Calculations with AM05 in SIESTA provided the longitudinal speed of sound, minimum direct gap and density of 12 crystals of three elements, which are listed in the table below. The mean atomic mass requires no calculation, since it is determined by the formula alone.

```
crystal                    longitudinal speed of sound (km/s)  minimum direct gap (eV)  mean atomic mass (u)  density (g/cm³)
BaClF (P4/nmm)                                            4.0                      5.8                  63.9              4.5
CaClF (P4/nmm)                                            5.5                      5.8                  31.5              3.1
BaSnO3 (R-3)                                              4.8                      2.9                  60.8              6.1
ScAlN2 (R-3m)                                            10.3                      2.5                  25.0              4.2
LiAl5S8 (F-43m)                                           7.0                      2.1                  28.5              2.6
Ga2CdO4 (I-4)                                             4.4                      1.8                  45.1              5.2
SrSnO3 (cubic perovskite)                                 6.8                      1.5                  50.9              6.2
CaIn2Te4 (I-4)                                            2.4                      1.5                 111.4              5.2
ZrSF2 (P4/mmm)                                            6.7                      1.2                  40.3              3.2
BBiO4 (I-4)                                               2.9                      1.1                  47.3              5.7
MgHgS2 (R3m)                                              4.0                      0.9                  72.3              4.9
AlB3P4 (P-43m)                                            9.9                      0.9                  22.9              2.7
```

In general, a higher longitudinal speed of sound goes with a lower mean atomic mass, although the trend is not strict. The trend does not hold for BaSnO3 and BBiO4. Although the longitudinal speed of sound of BaSnO3 is higher, at 4.8 km/s compared with 2.9 km/s, its mean atomic mass is higher: 60.8 u against 47.3 u. The highest longitudinal speed of sound in the table belongs to ScAlN2 (10.3 km/s), the lowest to CaIn2Te4 (2.4 km/s).